**Band gap, formation energy, volume per atom and density across crystals of space group P-1**

This brief covers 7 crystals of space group P-1. Their band gap, formation energy, volume per atom and density, as listed in the table, were calculated with r2SCAN in VASP.

| crystal | band gap (eV) | formation energy (eV/atom) | volume per atom (Å³) | density (g/cm³) |
|---|---|---|---|---|
| TaW12Mo | 0.00 | −0.036 | 16.07 | 18.3 |
| Zr7N4O8 | 3.07 | −3.081 | 12.33 | 5.8 |
| CuIr | 0.00 | 0.438 | 13.81 | 15.4 |
| Zr7As4O8 | 0.49 | −2.552 | 16.78 | 5.6 |
| Zr7P4O8 | 0.84 | −2.610 | 16.15 | 4.8 |
| Sr2ZrHfP4 | 0.00 | −1.230 | 22.66 | 5.2 |
| Sc6Al3Ga2InN12 | 1.67 | −1.417 | 10.45 | 5.1 |

In general, the band gap is smaller where the formation energy is higher, although the trend is not strict. The tendency does not hold for Sc6Al3Ga2InN12 and Zr7As4O8. Although Sc6Al3Ga2InN12 has a higher formation energy (−1.417 eV/atom, against −2.552 eV/atom for Zr7As4O8), its band gap of 1.67 eV is larger than the 0.49 eV of Zr7As4O8. The group series Zr7N4O8 3.07 eV, Zr7P4O8 0.84 eV, Zr7As4O8 0.49 eV shows a steady decrease in band gap from each member to the next. A mean band gap of 1.47 eV is found for the 3 entries that contain oxygen, as against 0.42 eV for the others.